Using HSE06@PBE within GPAW 26.7.0, we calculated the minimum direct gaps of 12 crystals of space group I-4 that contain oxygen. The results are collected in the table. All calculations were performed on structures previously relaxed at the r2SCAN level. The mean atomic mass requires no calculation and is obtained from the chemical formula.

```
crystal     minimum direct gap (eV)  mean atomic mass (u)
BPO4                            9.8                    18
AlNO4                           8.7                    17
AlPO4                           7.7                    20
GaPO4                           7.0                    27
AlAsO4                          6.6                    28
Zr2SiGeO8                       6.3                    34
LuHf2TaO8                       6.0                    70
KLaZrSnO6                       6.0                    48
NaLaZrHfO6                      5.9                    53
Hf2NbGaO8                       5.3                    54
AlSbO4                          5.1                    35
SiGeSn2O8                       3.5                    39
```

The largest minimum direct gap in the table, 9.8 eV, belongs to BPO4, and the smallest, 3.5 eV, to SiGeSn2O8. Crystals with a larger minimum direct gap tend to have a lower mean atomic mass. A counterexample is given by LuHf2TaO8 and SiGeSn2O8. With a minimum direct gap of 6.0 eV, LuHf2TaO8 exceeds SiGeSn2O8 (3.5 eV) in this respect, but its mean atomic mass, 70 u, is higher than the 39 u found for SiGeSn2O8.